For 8 point defects in crystals that contain silicon, the maximum gap near the Fermi level and distance to the site's neighbours given here were calculated with PBEsol, using VASP.

| crystal | crystal structure | defect | max. gap near the Fermi level (eV) | mean distance to neighbours (Å) |
|---|---|---|---|---|
| SiO2 | P1 | Ge-doped, cell of 24 atoms | 5.23 | 1.74 |
| Si2GeN4 | Imma | O-doped, cell of 28 atoms | 1.75 | 2.02 |
| Si4GeC5 | P3m1 | Sb-doped, cell of 40 atoms | 1.53 | 2.06 |
| Si3N4 | I-43d | S-doped, cell of 28 atoms | 2.86 | 2.12 |
| SnSiO4 | Cmmm | Cl-doped, +0.8% biaxial strain in the (001) plane, cell of 24 atoms | 0.83 | 2.16 |
| Si3Ge3N8 | P-6 | S-doped, cell of 28 atoms | 1.99 | 2.30 |
| Si5Ge | C2/m | P-doped, cell of 24 atoms | 0.34 | 2.36 |
| ZnCu2SiSe4 | Pmn2_1 | 25% Cd | 0.46 | 2.63 |

Ge-doped SiO2 shows the largest maximum gap near the Fermi level in the table (5.23 eV), while the smallest belongs to P-doped Si5Ge (0.34 eV). As a rule, though with some exceptions, the crystals with the larger maximum gaps near the Fermi level have the smaller distances to the site's neighbours. For S-doped Si3N4 (maximum gap near the Fermi level 2.86 eV, distance to the site's neighbours 2.12 Å) and O-doped Si2GeN4 (maximum gap near the Fermi level 1.75 eV, distance to the site's neighbours 2.02 Å), the tendency fails: the larger maximum gap near the Fermi level belongs to S-doped Si3N4, yet its distance to the site's neighbours is larger. S-doped Si3Ge3N8 and Sb-doped Si4GeC5 form a further exception. The maximum gap near the Fermi level of S-doped Si3Ge3N8 is larger (1.99 eV versus 1.53 eV), while its distance to the site's neighbours (2.30 Å) is larger than that of Sb-doped Si4GeC5 (2.06 Å).